**Results: longitudinal speed of sound, elastic constant C44 and elastic constant C11 of crystals of three elements**

The values of longitudinal speed of sound, elastic constant C44 and elastic constant C11 shown here for 9 crystals of three elements come from PET-OMat-S calculations carried out in UPET 0.3.1.

| crystal | structure | longitudinal speed of sound (km/s) | C44 (GPa) | C11 (GPa) |
|---|---|---|---|---|
| Hf4NbC5 | I4/mmm | 6.4 | 157.80 | 472.0 |
| Mn3Fe8Co | R32 | 6.2 | 110.80 | 356.2 |
| TaCo4Mo | F-43m | 5.7 | 126.53 | 352.8 |
| Mn6FePd | Pm-3 | 5.0 | 41.81 | 285.1 |
| NbSiAs | P4/nmm | 6.5 | 83.94 | 262.5 |
| Ti3Si3N8 | P-6 | 8.9 | 48.83 | 255.1 |
| SiGeO4 | F-43m | 8.7 | 62.75 | 155.8 |
| AlGaCu | half-Heusler | 4.8 | 37.91 | 116.7 |
| Si3Ge4Sn3 | R3m | 4.7 | 31.94 | 104.0 |

Of all the entries, Hf4NbC5 comes out with the highest elastic constant C11 (472.0 GPa) and Si3Ge4Sn3 with the lowest elastic constant C11 (104.0 GPa). A higher elastic constant C44 tends to go with a higher elastic constant C11, although not in every case. This does not hold for SiGeO4 and Mn6FePd. The elastic constant C44 of SiGeO4 is higher (62.75 GPa against 41.81 GPa), but its elastic constant C11 of 155.8 GPa is lower than the 285.1 GPa of Mn6FePd.